The formation energy and volume per atom of 16 crystals of space group I4/mmm are listed below. They were computed with VASP 6.6.1, using LDA.

```
crystal        formation energy (eV/atom)  volume per atom (Å³)
Ba2LiLaTi4O12                       −3.48                11.701
Ba2GaFeO4F2                         −2.72                12.361
Th2SeN2                             −2.12                19.488
Ba2Cu3Cl2O4                         −1.77                18.398
Zr2HfC3                             −0.96                12.364
CaRu2Ge2                            −0.52                17.415
NbV2B3                              −0.43                10.268
ThSi2                               −0.35                19.601
Zn2AlCu5                            −0.15                11.769
Ta2CuRu                             −0.06                14.684
NaZn2Ga2                            −0.06                17.555
AlCu5Hg2                            −0.02                13.542
NaZn2In2                             0.00                20.821
LaYB8C4                              0.07                 8.967
NaZn2Al2                             0.08                18.083
Cu5Ag3                               0.11                12.986
```

The formation energy does not follow the volume per atom in any clear way in this table. At the top of the range in volume per atom stands NaZn2In2, with 20.821 Å³. At the bottom stands LaYB8C4, with 8.967 Å³.

Compare Th2SeN2 with ThSi2. Their values of volume per atom are close, at 19.488 Å³ and 19.601 Å³. Their values of formation energy are not: −2.12 eV/atom and −0.35 eV/atom. Along NaZn2Al2 18.083 Å³, NaZn2Ga2 17.555 Å³, NaZn2In2 20.821 Å³, one element is replaced by the next one down its group. The volume per atom follows no steady direction.

Not every crystal here has been made. Calculations of this kind cannot tell whether it can be. Some are known only on paper.